Results for films that contain oxygen: ionisation energy, minimum direct gap and electron affinity

Calculations with SCAN in VASP 6.6.1 give the ionisation energy, minimum direct gap and electron affinity of 9 films that contain oxygen, collected in the table. These calculations start from structures relaxed with r2SCAN.

| crystal | crystal structure | film | ionisation energy (eV) | minimum direct gap (eV) | electron affinity (eV) |
|---|---|---|---|---|---|
| Li2SO4(100) | P2_1/c | 8.1 Å | 7.52 | 6.65 | 0.9 |
| CO2(100) | P4_12_12 | 8.1 Å | 8.75 | 5.38 | 3.4 |
| GeO2(0001) | P3_221 | 9.5 Å | 8.64 | 4.14 | 4.6 |
| NaReO4(001) | I4_1/a | 8.7 Å | 8.45 | 3.86 | 4.6 |
| Ga2O3(0001) | R-3c | 6.7 Å | 7.30 | 3.65 | 3.7 |
| SiO2(110) | C222_1 | 8.8 Å | 7.34 | 3.30 | 4.0 |
| TaNbO5(010) | P2_1/m | 9.6 Å | 6.48 | 2.44 | 4.1 |
| LiGaO2(100) | Pna2_1 | 8.1 Å | 5.94 | 2.37 | 3.6 |
| HfGeO4(10-10) | P6_3mc | 5.2 Å | 5.92 | 1.49 | 4.4 |

Crystals with a higher ionisation energy tend to have a larger minimum direct gap as well. Compared with Li2SO4(100), GeO2(0001) has a higher ionisation energy, 8.64 eV against 7.52 eV, and nevertheless a smaller minimum direct gap, 4.14 eV against 6.65 eV.